Calculations with PBEsol in GPAW 26.7.0 yield the density of states near the Fermi level, distance to the site's neighbours and change in volume per atom of 7 point defects in crystals that contain tin, which the table collects.

| crystal | crystal structure | defect | DOS within 0.4 eV of the Fermi level (states/eV per atom) | mean distance to neighbours (Å) | change in volume (%) |
|---|---|---|---|---|---|
| Ni3Sn2S2 | R-3m | 25% As | 0.465 | 2.718 | −1.950 |
| SnC | R-3m | Sb-doped, cell of 28 atoms | 0.210 | 2.215 | 0.228 |
| SiSn2Pb | Pmm2 | 25% In | 0.201 | 2.699 | −1.728 |
| Si2GeSn | R3m | 25% Sb, −2.4% biaxial strain in the (0001) plane | 0.188 | 2.785 | 1.171 |
| Si2Ge3Sn | P3m1 | 8.33% Sb | 0.161 | 2.686 | 2.083 |
| Si6GeSn2C7 | P3m1 | 4.76% P | 0.144 | 2.232 | 2.418 |
| Si3GeSnC3 | Cm | 8.33% P | 0.141 | 2.256 | 1.459 |

The largest change in volume per atom in the table belongs to Si6GeSn2C7 with 4.76% P, the smallest change in volume per atom to Ni3Sn2S2 with 25% As. On the whole, a higher density of states near the Fermi level goes with a smaller change in volume per atom. Compare Sb-doped SnC and SiSn2Pb with 25% In: the first has the higher density of states near the Fermi level, 0.210 states/eV per atom against 0.201 states/eV per atom, but its change in volume per atom is larger, 0.228 % against −1.728 %.